Calculated density and volume per atom, elemental crystals

The table lists density and volume per atom for 12 elemental crystals. We compute all values with PBEsol in VASP 6.6.1.

| crystal | structure | density (g/cm³) | volume per atom (Å³) |
|---|---|---|---|
| Ca | Pm-3m | 1.593 | 41.78 |
| Ca | fcc | 1.639 | 40.61 |
| I | R-3m | 5.483 | 38.43 |
| Sn | Pm-3n | 7.314 | 26.95 |
| Sn | hcp | 7.507 | 26.26 |
| Sc | P3_121 | 3.169 | 23.56 |
| Zr | Fmmm | 6.706 | 22.59 |
| Zr | Pm-3n | 6.857 | 22.09 |
| Cd | bcc | 8.751 | 21.33 |
| Ge | bcc | 6.598 | 18.28 |
| Ti | I4/mmm | 4.806 | 16.54 |
| H | P6_3/mmc | 0.104 | 16.15 |

For this set, knowing the density tells us little about the volume per atom. The density follows from two numbers: the mean atomic mass and the volume per atom. Dividing the first, in u, by the second, in Å³, and multiplying by 1.6605 gives g/cm³. The volume per atom is largest for Ca (Pm-3m) (41.78 Å³) and smallest for H (16.15 Å³).